Table of lattice parameter a, elastic constant C11, Debye temperature and shear modulus for crystals of the Cu3Au type

For 13 crystals of the Cu3Au type I calculated the lattice parameter a, elastic constant C11, Debye temperature and shear modulus with PET-OMAD-S, using UPET. The results are in the table below.

```
crystal  a (Å)  C11 (GPa)  elastic Debye temperature (K)  shear modulus (GPa)
LiPd3    3.814      180.9                         325.02                 53.3
TiZn3    3.854      126.3                         359.41                 49.0
ZnPt3    3.873      275.9                         266.02                 69.9
Li3As    3.888       53.5                         289.89                 12.1
CuAg3    3.946      154.2                         262.51                 39.7
ZnAg3    3.990      142.2                         254.92                 37.3
LuPd3    4.023      209.9                         314.44                 72.5
Pd3Pb    4.040      196.6                         257.26                 50.9
Pt3Pb    4.069      233.6                         203.18                 46.9
Ti3Hg    4.075      143.2                         266.70                 35.2
InAg3    4.141      108.6                         184.83                 21.0
Cd3Au    4.240       90.0                          93.87                  6.3
YIn3     4.563       92.6                         228.73                 29.7
```

As a rule, the larger the lattice parameter a, the lower the Debye temperature, although the trend is not strict. One exception is Ti3Hg: its lattice parameter a is larger than that of ZnAg3 (4.075 Å against 3.990 Å), yet its Debye temperature is higher (266.70 K against 254.92 K). A further case is LuPd3 compared with ZnPt3. Its lattice parameter a is larger (4.023 Å versus 3.873 Å), and still the Debye temperature comes out higher for LuPd3, at 314.44 K against 266.02 K for ZnPt3. Lattice parameter a ranges from 3.814 Å for LiPd3 up to 4.563 Å for YIn3. Averaged over the 3 crystals that contain zinc, the lattice parameter a is 3.906 Å, against 4.080 Å for the rest.